**Overview of the calculated product of resistivity and mean free path, minimum optical phonon frequency and electron–phonon coupling constant of crystals of two elements**

The product of resistivity and mean free path, minimum optical phonon frequency and electron–phonon coupling constant reported here for 10 crystals of two elements are calculated values. They were obtained with the unnamed code, using r2SCAN.

\begin{tabular}{lrrrr}
\hline
crystal & structure & resistivity × mean free path (×10⁻¹⁶ Ω m²) & min. optical phonon at Γ (cm⁻¹) & electron–phonon coupling λ \\
\hline
MoSi2 & I4/mmm & 59.2 & 279.2 & 0.077 \\
NiCu2 & I4/mmm & 6.7 & 162.8 & 0.145 \\
NiB & Cmcm & 10.8 & 204.4 & 0.229 \\
TiH2 & I4/mmm & 15.9 & 1086.2 & 0.241 \\
TaMo2 & P-3m1 & 8.0 & 166.2 & 0.245 \\
OsO2 & rutile & 16.8 & 162.4 & 0.320 \\
W2Mo3 & I4/mmm & 7.5 & 109.5 & 0.355 \\
WMo3 & Immm & 7.0 & 135.6 & 0.368 \\
AgW3 & Cu3Au type & 8.7 & 137.2 & 0.458 \\
In2Ag & antifluorite & 10.1 & 103.1 & 0.503 \\
\hline
\end{tabular}

Where the minimum optical phonon frequency is higher, the electron–phonon coupling constant is mostly smaller. Counter to this tendency, the electron–phonon coupling constant of TiH2 (0.241) is larger than that of NiCu2 (0.145), even though the minimum optical phonon frequency of TiH2 is higher (1086.2 cm⁻¹ vs 162.8 cm⁻¹). The minimum optical phonon frequency of NiCu2 is 162.8 cm⁻¹, close to the 162.4 cm⁻¹ of OsO2, whereas the electron–phonon coupling constant is 0.145 for NiCu2 and 0.320 for OsO2. The 3 crystals that contain tungsten have a mean electron–phonon coupling constant of 0.394, whereas the mean for the remaining crystals is 0.251. The largest electron–phonon coupling constant in the table is found for In2Ag, at 0.503, and the smallest for MoSi2, at 0.077.